For 14 crystals that contain zinc, the transverse speed of sound and mean nearest-neighbour distance were calculated with vdW-DF-C09 using SIESTA 5.4.2, and the results are given below. The column for mean atomic mass follows from the formula of each crystal and does not depend on the calculations.

| crystal | mean atomic mass (u) | transverse speed of sound (km/s) | mean nearest-neighbour distance (Å) |
|---|---|---|---|
| ZnNiBi2 (P-3m1) | 135.5 | 1.8 | 2.6579 |
| HfZn2 (cubic Laves) | 103.1 | 2.6 | 2.7036 |
| Zn2TeSe (P3m1) | 84.3 | 2.0 | 2.4945 |
| ZnO (zinc blende) | 40.7 | 2.0 | 1.9714 |
| ZnO (rock salt) | 40.7 | 2.9 | 2.1266 |
| ZnO (wurtzite) | 40.7 | 2.2 | 1.9727 |
| Zn3CuO4 (Pm-3m) | 40.5 | 3.3 | 2.1171 |
| ZnCuO2 (P4/mmm) | 40.2 | 3.2 | 2.1077 |
| ZnCu3O4 (Pm-3m) | 40.0 | 2.9 | 2.1029 |
| Ca4ZnCdN4 (Cmmm) | 39.4 | 3.5 | 2.1308 |
| LiZnP (half-Heusler) | 34.4 | 3.9 | 2.4749 |
| KNaZn2F6 (Fm-3m) | 30.7 | 3.2 | 2.1841 |
| LiMg2Zn (Heusler) | 30.2 | 3.7 | 2.8410 |
| LiZnN (half-Heusler) | 28.8 | 4.9 | 2.1110 |

LiZnN has the highest transverse speed of sound in the table, 4.9 km/s, and ZnNiBi2 has the lowest, 1.8 km/s. Crystals with a higher mean atomic mass mostly have a lower transverse speed of sound. An exception is HfZn2, whose mean atomic mass of 103.1 u is higher than that of ZnO (zinc blende) (40.7 u), while its transverse speed of sound, 2.6 km/s, is higher than that of ZnO (zinc blende), 2.0 km/s. The mean atomic mass is almost equal for ZnO (zinc blende) and Zn3CuO4, at 40.7 u and 40.5 u, while the transverse speed of sound differs clearly, at 2.0 km/s and 3.3 km/s. For the 3 crystals that contain lithium, the mean transverse speed of sound comes to 4.2 km/s. The remaining crystals have a mean of 2.7 km/s.